**Computed outward shift of the neighbours, defect formation energy and maximum shift of a host atom of point defects in crystals that contain carbon**

The table below lists the outward shift of the neighbours, defect formation energy and maximum shift of a host atom of 11 point defects in crystals that contain carbon. All values were calculated with MACE-MPA-0 in MACE.

```
crystal  crystal structure                                      defect  mean outward shift of neighbours (Å)  defect formation energy (eV)  max. shift of a host atom (Å)
HfTiC2                R-3m                Ti vacancy, cell of 27 atoms                                   0.1                          7.78                            0.1
TaSiC2                 R3m         Ta-on-Si antisite, cell of 28 atoms                                   0.2                         −0.12                            0.2
ZrC              rock salt                Zr vacancy, cell of 53 atoms                                   0.1                          8.11                            0.1
TiNbC2                R-3m         Ti-on-Nb antisite, cell of 28 atoms                                   0.0                         −0.67                            0.0
Zr2CS             P6_3/mmc           C-on-S antisite, cell of 32 atoms                                  −0.1                          3.40                            0.1
TiTa3C4              Pm-3m                Ti vacancy, cell of 31 atoms                                   0.1                          5.14                            0.1
Si4GeC3              P-43m                 C vacancy, cell of 31 atoms                                   0.0                          0.05                            0.3
TaSi4C5               P3m1  Si vacancy (site 1 of 4), cell of 39 atoms                                   0.2                          6.27                            0.3
Sc2SeC                 R3m  Sc vacancy (3-fold site), cell of 27 atoms                                   1.9                         −1.36                            2.5
TiC            zinc blende                Ti vacancy, cell of 31 atoms                                   0.6                          6.29                            0.6
Ge3C                   R3m          Ge-on-C antisite, cell of 28 atoms                                   0.3                          0.90                            0.3
```

The largest outward shift of the neighbours in the table belongs to the Sc vacancy in Sc2SeC (1.9 Å). The smallest outward shift of the neighbours belongs to the C-on-S antisite in Zr2CS (−0.1 Å). The maximum shift of a host atom and the outward shift of the neighbours tend to go together here. Where the maximum shift of a host atom is larger, the outward shift of the neighbours is mostly larger as well. Compare the C vacancy in Si4GeC3 with the Ti vacancy in HfTiC2: the maximum shift of a host atom of the C vacancy in Si4GeC3 is larger (0.3 Å against 0.1 Å), while its outward shift of the neighbours is smaller (0.0 Å against 0.1 Å). This runs against the tendency.

The defects are neutral, and their energies are for atoms exchanged with the pure elements.